### Values of density, bulk modulus and shear modulus across crystals that contain silver

For 13 crystals that contain silver, the density, bulk modulus and shear modulus were calculated with PET-OMAD-S using UPET 0.3.1 and are given below.

```
crystal       structure  density (g/cm³)  bulk modulus (GPa)  shear modulus (GPa)
BeAg2SiS4            P1             4.25                71.5                   23
NaBeAgSnSe4         I-4             4.83                46.2                   13
AlGaAg2Se2S2        P-4             4.95                62.9                   18
LiAl3Ag2Te6        P31m             5.65                47.8                   13
NaSc2AgTe4       P4/mmm             5.92                55.2                   25
GaInAg2Te4          I-4             5.99                43.5                   17
AgSe3            P4/mmm             6.56                45.0                   11
MgSc2AlAg4       P4/mmm             6.68                86.6                   30
AlAg          NiAs type             6.95               112.2                   32
Mg4AgAu3Sb4       P-43m             7.90                67.8                   20
NbAg3             Fm-3m            10.29               140.8                   31
LiAgPtSn          F-43m            10.89               106.8                   18
Hf4ZnGa6Ag         C2/m            10.94               119.6                   71
```

Crystals with a higher bulk modulus tend to have a higher shear modulus as well. The trend does not hold for LiAgPtSn and NaSc2AgTe4. Although the bulk modulus of LiAgPtSn is higher (106.8 GPa versus 55.2 GPa), its shear modulus, 18 GPa, is lower than that of NaSc2AgTe4, 25 GPa. Crystals that contain selenium, 3 in number, average 14 GPa in shear modulus, while the rest average 28 GPa.